The table holds 7 films that contain molybdenum with their work function and density of states near the Fermi level, all calculated with rev-vdW-DF2 using CP2K. All geometries come from an earlier relaxation with PBE.

| crystal | crystal structure | film | work function (eV) | DOS within 0.2 eV of the Fermi level (states/eV per atom) |
|---|---|---|---|---|
| ZrMoN2(11-20) | P-6m2 | 4.5 Å | 3.74 | 0.57 |
| HfMo(010) | Cmmm | 9.8 Å | 4.26 | 1.12 |
| Nb2MoCN2(11-20) | P-6m2 | 5.9 Å | 4.34 | 0.65 |
| TiAl6Mo(010) | C2/m | 7.6 Å | 4.67 | 0.65 |
| MoP(11-20) | WC type | 6.5 Å | 4.88 | 0.79 |
| NbW2Mo(010) | Imm2 | 6.8 Å | 4.90 | 1.00 |
| MoB4(110) | Immm | 10.2 Å | 5.26 | 0.25 |

I find no clear relation between the density of states near the Fermi level and the work function in this table. The work function runs from 3.74 eV for ZrMoN2(11-20) up to 5.26 eV for MoB4(110).